# Calculated surface energy and band gap of films with (100) faces that contain oxygen

This table gives the surface energy and band gap for 7 films with (100) faces that contain oxygen. The values come from calculations with PBEsol, done in the unnamed plane-wave code.

| crystal | crystal structure | film | surface energy (J/m²) | band gap (eV) |
|---|---|---|---|---|
| CaSO4(100) | Cmcm | 10.5 Å | 0.277 | 5.69 |
| Sc2O3(100) | C2/m | 16.9 Å | 1.061 | 3.77 |
| SrBiClO2(100) | Cmcm | 8.5 Å | 0.972 | 1.63 |
| BaSrCa2Sb2O(100) | I4mm | 9.6 Å | 0.862 | 0.39 |
| Ca4Bi2O(100) | I4/mmm | 11.7 Å | 0.923 | 0.00 |
| NbWO4(100) | Cmmm | 14.0 Å | 1.477 | 0.00 |
| Ba2CoAg2Se2O2(100) | I4/mmm | 8.1 Å | 0.751 | 0.00 |

The surface energy ranges from 0.277 J/m² for CaSO4(100) to 1.477 J/m² for NbWO4(100). For these crystals, the surface energy and the band gap appear unrelated. The mean surface energy is 0.687 J/m² for the 3 crystals that contain calcium. It is 1.065 J/m² for the remaining crystals.